Status of the volume per atom, maximum zone-centre phonon frequency without LO shift and Poisson's ratio calculations for crystals of space group P4/mmm

In this round I calculated volume per atom, maximum zone-centre phonon frequency without LO shift and Poisson's ratio for 16 crystals of space group P4/mmm using VASP with PBEsol, and I list the values here. The column of mean atomic mass is derived from the formula of each crystal rather than calculated.

| crystal | volume per atom (Å³) | max. phonon at Γ, no LO shift (cm⁻¹) | mean atomic mass (u) | Poisson's ratio |
|---|---|---|---|---|
| TiTa2Mo3 | 16.026 | 273 | 116 | 0.384 |
| Ti2NiRh | 13.737 | 303 | 64 | 0.381 |
| NbAu3 | 16.954 | 206 | 171 | 0.379 |
| TaNbRu2 | 15.571 | 204 | 119 | 0.346 |
| NiPt2Sn | 14.958 | 199 | 142 | 0.333 |
| InPt2Ir | 15.671 | 199 | 174 | 0.328 |
| BaPd2Bi2 | 26.626 | 167 | 154 | 0.324 |
| Al5CoNi4 | 11.635 | 373 | 43 | 0.311 |
| AlNi2Cu | 11.160 | 331 | 52 | 0.292 |
| SrHf2PbO6 | 13.793 | 789 | 75 | 0.267 |
| K2PdCl4 | 28.557 | 336 | 47 | 0.255 |
| NaLaSi2O6 | 9.521 | 946 | 31 | 0.247 |
| HfTaB2 | 12.672 | 646 | 95 | 0.245 |
| Sc5InN6 | 11.441 | 621 | 35 | 0.212 |
| NaInO | 16.613 | 292 | 51 | 0.209 |
| YSc5N6 | 11.763 | 609 | 33 | 0.195 |

On the whole, a lower maximum zone-centre phonon frequency without LO shift is mostly found in the crystals whose mean atomic mass is higher. I note an exception in SrHf2PbO6 compared with Al5CoNi4: its mean atomic mass is higher (75 u versus 43 u), while its maximum zone-centre phonon frequency without LO shift is higher (789 cm⁻¹ versus 373 cm⁻¹). Among the crystals that contain oxygen, 3 in all, the maximum zone-centre phonon frequency without LO shift averages 676 cm⁻¹, against 344 cm⁻¹ for the others.